**A comparison of density, formation energy and mean nearest-neighbour distance for crystals of space group P2/m**

The 9 crystals of space group P2/m in the table below are compared by their density, formation energy and mean nearest-neighbour distance, which were computed with VASP at the PBE level.

| crystal | density (g/cm³) | formation energy (eV/atom) | mean nearest-neighbour distance (Å) |
|---|---|---|---|
| Li6LaYBi4 | 6.4 | −0.717 | 2.90 |
| Al5Hg | 5.2 | 0.099 | 2.82 |
| Rb2Cd8As3P3 | 5.3 | −0.219 | 2.77 |
| PtW3 | 19.3 | 0.099 | 2.68 |
| AlAgPt2W12 | 17.7 | 0.129 | 2.57 |
| Zn3Ga3Pt4 | 11.8 | −0.518 | 2.54 |
| Fe2Ni8PdPt | 10.3 | −0.062 | 2.50 |
| Si5Pb | 4.2 | 0.206 | 2.42 |
| Co2PdPtO4 | 9.5 | −0.861 | 1.94 |

The formation energy ranges from −0.861 eV/atom for Co2PdPtO4, which has the lowest formation energy, up to 0.206 eV/atom for Si5Pb, which has the highest formation energy. For these crystals, the density and the formation energy vary without any clear connection to each other.